Below are 13 crystals of space group R3m. We calculated their band gap and effective hole mass with r2SCAN+D3(BJ), using VASP. The structures used here come from an earlier relaxation with PBE+D3(BJ), which is another method. The column with mean atomic mass is not a result of the calculations. It follows directly from the formula. Whether all of these crystals can be made is not clear from these calculations. Some of them exist only on paper.

```
crystal    band gap (eV)  mean atomic mass (u)  hole mass (mₑ)
In4Se3S            0.621                    91           0.180
Ga3P3H2            1.749                    38           0.333
Hg2PbI6            1.328                   152           0.899
Al2TeSe            1.286                    65           0.368
Cd2PbI6            2.236                   133           1.251
In8TeSe6S          0.718                    97           0.207
InTe               0.525                   121           0.156
InBiTeSe2          0.645                   122           0.465
Zn2AsI             0.792                    83           0.182
ZnSiN2             1.077                    30           0.666
BiSbTeSe2          0.568                   123           0.128
BiSbSe2S           0.533                   104           0.293
BiAsTeSe2          0.598                   114           0.154
```

The effective hole mass spans from 0.128 mₑ for BiSbTeSe2 to 1.251 mₑ for Cd2PbI6. Compare the band gap and effective hole mass columns. Mostly, where the band gap is larger, the effective hole mass is larger too. Compare In4Se3S (band gap 0.621 eV, effective hole mass 0.180 mₑ) with BiSbSe2S (band gap 0.533 eV, effective hole mass 0.293 mₑ). In4Se3S has the larger band gap, yet the smaller effective hole mass.